Single layers, calculated electron affinity, band gap and ionisation energy

We calculated the electron affinity, band gap and ionisation energy of 6 single layers with LDA, using VASP 6.6.1. The results are collected in the table. The structures used here had been relaxed beforehand with PBE.

| crystal | electron affinity (eV) | band gap (eV) | ionisation energy (eV) |
|---|---|---|---|
| ZnSn2O3 | 3.254 | 1.9 | 5.2 |
| Sc2SnTe4 | 4.801 | 0.6 | 5.4 |
| HfSe2 | 5.263 | 0.5 | 5.8 |
| MgSnI6 | 5.657 | 1.0 | 6.6 |
| CaCdBr4 | 4.517 | 3.1 | 7.6 |
| MoO3 | 6.955 | 1.9 | 8.8 |

As a tendency, a larger electron affinity went with a higher ionisation energy in this table. An exception to this was found in HfSe2 compared with CaCdBr4: 5.263 eV against 4.517 eV for the electron affinity, which is larger for HfSe2, but 5.8 eV against 7.6 eV for the ionisation energy, which is lower for HfSe2. The mean ionisation energy was 5.7 eV among the 3 crystals that contain tin and 7.4 eV among the rest. At the top of the range for ionisation energy was MoO3 with 8.8 eV. At the bottom was ZnSn2O3 with 5.2 eV.